# Table of surface energy and mean nearest-neighbour distance for films with (0001) faces

The following 15 films with (0001) faces were calculated with PET-OMat-S in UPET 0.3.1, and the table gives their surface energy and mean nearest-neighbour distance.

| crystal | crystal structure | film | surface energy (J/m²) | mean nearest-neighbour distance (Å) |
|---|---|---|---|---|
| K3Sb(0001) | P6_3/mmc | 21.4 Å | 0.17 | 3.579 |
| K3P(0001) | P6_3/mmc | 5.1 Å | 0.20 | 3.466 |
| Li2MgPb(0001) | P6_3/mmc | 13.0 Å | 0.28 | 2.862 |
| LaCl3(0001) | P6_3/m | 6.5 Å | 0.34 | 2.806 |
| Te(0001) | P3_121 | 7.9 Å | 0.43 | 2.810 |
| Ag(0001) | hcp | 9.6 Å | 0.70 | 2.921 |
| Lu(0001) | hcp | 21.9 Å | 0.87 | 3.380 |
| Mn3Sn(0001) | P6_3/mmc | 8.5 Å | 1.38 | 2.554 |
| Cu(0001) | P6_3/mmc | 6.3 Å | 1.43 | 2.545 |
| Ti(0001) | hcp | 11.5 Å | 1.72 | 2.814 |
| Zr(0001) | hcp | 10.3 Å | 1.82 | 3.144 |
| TiNi3(0001) | P6_3/mmc | 6.2 Å | 2.10 | 2.504 |
| FeCo2(0001) | CdI2 type | 6.2 Å | 2.14 | 2.497 |
| TaCo3(0001) | R-3m | 16.4 Å | 2.38 | 2.502 |
| Si3N4(0001) | P6_3/m | 4.4 Å | 2.82 | 1.675 |

K3Sb(0001) has the largest mean nearest-neighbour distance in this set (3.579 Å). The smallest value is that of Si3N4(0001) (1.675 Å). A higher surface energy mostly goes with a smaller mean nearest-neighbour distance in this set. Zr(0001) and LaCl3(0001) do not follow this tendency. Zr(0001) has the higher surface energy (1.82 J/m² against 0.34 J/m²), but its mean nearest-neighbour distance (3.144 Å) is larger than that of LaCl3(0001) (2.806 Å).